Table of computed mean nearest-neighbour distance and maximum zone-centre phonon frequency without LO shift for crystals of space group Pmm2

This table gives calculated values of the mean nearest-neighbour distance and maximum zone-centre phonon frequency without LO shift for 14 crystals of space group Pmm2. The calculations used r2SCAN and were carried out in VASP.

<table>
<tr><th>crystal</th><th>mean nearest-neighbour distance (Å)</th><th>max. phonon at Γ, no LO shift (cm⁻¹)</th></tr>
<tr><td>HgPbTeSe</td><td>2.8146</td><td>134.6</td></tr>
<tr><td>SnPbSeS</td><td>2.8627</td><td>175.5</td></tr>
<tr><td>TaWAs2</td><td>2.5790</td><td>272.9</td></tr>
<tr><td>TaNb3As2P2</td><td>2.5670</td><td>378.3</td></tr>
<tr><td>GaIn3As3N</td><td>2.4217</td><td>404.5</td></tr>
<tr><td>Si4Ge3Sn</td><td>2.4253</td><td>405.3</td></tr>
<tr><td>ScCuTeO</td><td>2.1948</td><td>414.1</td></tr>
<tr><td>ScCuSeO</td><td>2.1404</td><td>437.0</td></tr>
<tr><td>ScCuSO</td><td>2.1056</td><td>465.4</td></tr>
<tr><td>Si7Sn</td><td>2.3809</td><td>503.8</td></tr>
<tr><td>GeSn2C</td><td>2.2473</td><td>591.4</td></tr>
<tr><td>Si7C</td><td>2.1370</td><td>700.3</td></tr>
<tr><td>ScAl3N4</td><td>1.9182</td><td>762.5</td></tr>
<tr><td>GaAl3N4</td><td>1.8948</td><td>765.6</td></tr>
</table>

The table shows a tendency for the maximum zone-centre phonon frequency without LO shift to decrease as the mean nearest-neighbour distance increases, such that crystals with a larger mean nearest-neighbour distance mostly have a lower maximum zone-centre phonon frequency without LO shift. One deviation concerns Si7Sn and ScCuTeO. The mean nearest-neighbour distance is larger for Si7Sn, at 2.3809 Å against 2.1948 Å, but the maximum zone-centre phonon frequency without LO shift of Si7Sn, 503.8 cm⁻¹, is higher than that of ScCuTeO, 414.1 cm⁻¹. A further exception is found for GeSn2C and ScCuSeO: GeSn2C has the larger mean nearest-neighbour distance of the two (2.2473 Å against 2.1404 Å), yet its maximum zone-centre phonon frequency without LO shift of 591.4 cm⁻¹ is higher than that of ScCuSeO (437.0 cm⁻¹). Although the mean nearest-neighbour distance of ScCuSeO (2.1404 Å) is close to that of Si7C (2.1370 Å), the two crystals differ markedly in maximum zone-centre phonon frequency without LO shift: 437.0 cm⁻¹ against 700.3 cm⁻¹. Descending one group of the periodic table in a single element gives the series ScCuSO 465.4 cm⁻¹, ScCuSeO 437.0 cm⁻¹, ScCuTeO 414.1 cm⁻¹, along which the maximum zone-centre phonon frequency without LO shift decreases throughout.